What follows is a table of 14 point defects in crystals that contain silicon. The maximum shift of a host atom and defect formation energy given for each were calculated in UPET 0.3.1 with PET-OMat-S.

| crystal | crystal structure | defect | max. shift of a host atom (Å) | defect formation energy (eV) |
|---|---|---|---|---|
| Si3GePb3C5 | P3m1 | Ge-on-Pb antisite (site 2 of 3), cell of 36 atoms | 0.30 | -2.27 |
| TiNiSi2 | P4/mmm | Ni-on-Si antisite, cell of 32 atoms | 0.20 | -0.78 |
| CoIrSi4 | P4/mmm | Co interstitial, cell of 25 atoms | 0.10 | -0.61 |
| SiSn | zinc blende | Si-on-Sn antisite, cell of 32 atoms | 0.20 | -0.29 |
| TiNbSi4 | F222 | Ti-on-Nb antisite, cell of 36 atoms | 0.04 | 0.02 |
| Si2GeC | P3m1 | H interstitial, cell of 37 atoms | 0.95 | 0.79 |
| HfSiC2 | R3m | C vacancy (next to 3 Hf and 1 Si), cell of 27 atoms | 0.11 | 0.80 |
| Ti2TaVSi4 | Pmm2 | Ta vacancy, cell of 31 atoms | 0.64 | 1.55 |
| Si3Ge3N8 | R3 | N vacancy (next to 3 Ge), cell of 27 atoms | 0.11 | 2.04 |
| CoNi3Si8 | R-3m | Ni vacancy (site 1 of 2), cell of 35 atoms | 0.17 | 2.46 |
| HfSi2 | Cmcm | Hf-on-Si antisite (next to 6 Hf and 2 Si), cell of 30 atoms | 0.23 | 2.70 |
| ZrSiS | P4/nmm | B interstitial, cell of 25 atoms | 0.17 | 2.95 |
| CrSi2 | I4/mmm | Cr vacancy, cell of 26 atoms | 0.02 | 3.34 |
| Si7Ge | P3m1 | Xe interstitial, cell of 33 atoms | 1.61 | 7.13 |

The highest defect formation energy in the table belongs to the Xe interstitial in Si7Ge (7.13 eV), the lowest to the Ge-on-Pb antisite in Si3GePb3C5 (-2.27 eV). The maximum shift of a host atom and the defect formation energy do not appear to be related in any clear way for these crystals. The 3 crystals that contain carbon have a mean defect formation energy of -0.23 eV, the others one of 1.86 eV.

All defects considered here are neutral. Their energies refer to exchange of atoms with the pure elements.